This file holds band gap, electron affinity and ionisation energy for 8 films that contain germanium. The values come from PBE calculations run in VASP. Structure relaxation was done with LDA prior to the calculations listed here.

| crystal | crystal structure | film | band gap (eV) | electron affinity (eV) | ionisation energy (eV) |
|---|---|---|---|---|---|
| GeO2(0001) | P3_121 | 9.4 Å | 3.0 | 5.09 | 8.1 |
| MgGeO3(11-20) | R-3 | 9.8 Å | 2.8 | 4.12 | 6.9 |
| Zn2GeS4(101) | I-42m | 14.0 Å | 2.6 | 3.63 | 6.2 |
| Cs2GeCl6(111) | Fm-3m | 22.8 Å | 2.2 | 4.28 | 6.5 |
| SiGe2Sn(11-20) | P3m1 | 6.1 Å, H-capped | 1.9 | 3.13 | 5.0 |
| SiGe2C(11-20) | R3m | 3.5 Å | 0.7 | 4.13 | 4.8 |
| Ge5Te4S(010) | Cm | 8.1 Å | 0.6 | 4.00 | 4.6 |
| BaZrGe2(100) | Pmn2_1 | 3.9 Å | 0.2 | 2.55 | 2.7 |

Among these crystals, the electron affinity of GeO2(0001) is largest, at 5.09 eV. The electron affinity of BaZrGe2(100) is smallest, at 2.55 eV. Crystals with a larger electron affinity mostly have a higher ionisation energy as well. There are exceptions. SiGe2C(11-20) is an exception. Its electron affinity is larger than that of Zn2GeS4(101) (4.13 eV against 3.63 eV). Yet its ionisation energy is lower: 4.8 eV against 6.2 eV.